**Computed elastic constant C13, elastic constant C11 and shear modulus of crystals of space group P-3m1**

All values in the table below are results of calculations with SevenNet-l3i5+D3(BJ) in SevenNet. They give the elastic constant C13, elastic constant C11 and shear modulus of 15 crystals of space group P-3m1.

```
crystal	C13 (GPa)	C11 (GPa)	shear modulus (GPa)
Hf2Se3S	13.6	106.17	22
CaMg2Bi2	27.8	59.70	15
Mg3Sb2	31.5	65.47	14
CaMg2N2	60.4	220.04	75
ZnAl2SnO6	69.1	286.93	56
CeCuSnH	70.4	148.38	32
CeCuGeH	81.1	192.20	43
CeCuSiH	83.5	196.01	45
GdY2N3	90.8	302.84	105
AlInCu2O4	103.6	195.81	49
GaInCu2O4	112.5	187.62	44
ScGaCu2O4	115.4	203.02	47
AlGa2InO6	120.9	280.84	69
ScAl2GaO6	130.7	332.07	96
LaScAl2O6	149.3	202.82	64
```

Crystals with a higher elastic constant C11 tend to have a higher shear modulus as well. A counterexample is provided by ZnAl2SnO6 and CaMg2N2. The elastic constant C11 is 286.93 GPa for ZnAl2SnO6 and 220.04 GPa for CaMg2N2, so that of ZnAl2SnO6 is higher. The shear modulus is 56 GPa for ZnAl2SnO6 and 75 GPa for CaMg2N2, so that of ZnAl2SnO6 is lower. The series CeCuSiH 196.01 GPa, CeCuGeH 192.20 GPa, CeCuSnH 148.38 GPa differs in one element only, taken from successive periods of the same group. The elastic constant C11 decreases monotonically along it. With respect to the elastic constant C11, the extremes are ScAl2GaO6 at 332.07 GPa and CaMg2Bi2 at 59.70 GPa.